The table lists the volume per atom and Poisson's ratio of 11 crystals of space group Pmmm, calculated with PET-MAD-S 1.6 in UPET 0.3.1.

```
crystal     volume per atom (Å³)  Poisson's ratio
Nb3AgPtW3                 16.678            0.357
CdHg2SnS4                 21.611            0.346
CdHg2SnSe4                24.344            0.336
Ta2SiGe                   16.250            0.310
VWB4                       8.221            0.218
TiNbSi2                   15.125            0.319
CdHg2SnTe4                29.253            0.323
Ru3WO8                    10.667            0.328
CsPbIF2                   31.306            0.404
Ag3Pt                     16.763            0.370
Zr2Pb2N3F3                15.078            0.314
```

CsPbIF2 has the highest Poisson's ratio in the table, 0.404, and VWB4 the lowest Poisson's ratio, 0.218. On the whole, the Poisson's ratio is higher where the volume per atom is larger.

Not all crystals follow this. CdHg2SnTe4 has a larger volume per atom than Nb3AgPtW3 (29.253 Å³ against 16.678 Å³) but a lower Poisson's ratio (0.323 against 0.357). A further exception: with 16.250 Å³ against 10.667 Å³, Ta2SiGe has a larger volume per atom than Ru3WO8, yet a lower Poisson's ratio (0.310 against 0.328).